Calculated surface energy and mean nearest-neighbour distance of films that contain magnesium

The surface energy and mean nearest-neighbour distance shown below were not measured but calculated, with PET-MAD-S 1.6 in UPET, for 8 films that contain magnesium.

```
crystal            crystal structure   film  surface energy (J/m²)  mean nearest-neighbour distance (Å)
LuMg(11-20)                  WC type  8.2 Å                   1.02                               3.2289
LiMgPdSn(110)                  F-43m  6.8 Å                   0.95                               2.7102
Li2Mg4CoAu(11-20)               R-3m  9.0 Å                   1.00                               2.6648
Mg3Zn3Se5S(010)                   Cm  6.2 Å                   0.51                               2.4156
MgZn3SeS3(010)                    Cm  9.7 Å                   0.48                               2.3241
MgZn4SeS4(11-20)                 R3m  3.9 Å                   0.43                               2.2624
Mg3Br4F2(100)                 I4/mmm  3.9 Å                   0.34                               2.2474
MgF2(100)                     rutile  6.9 Å                   0.87                               1.9374
```

As a rule of thumb for this table, a higher surface energy mostly comes with a larger mean nearest-neighbour distance, even if not every pair of crystals follows it. We should not expect the rule to hold for every pair. For MgF2(100) and MgZn3SeS3(010), the surface energy values are 0.87 J/m² and 0.48 J/m², so MgF2(100) has the higher one, but the mean nearest-neighbour distance values are 1.9374 Å and 2.3241 Å, and the mean nearest-neighbour distance of MgF2(100) is smaller. If we sort the table by mean nearest-neighbour distance, LuMg(11-20) comes out on top with 3.2289 Å, and MgF2(100) sits at the bottom with 1.9374 Å.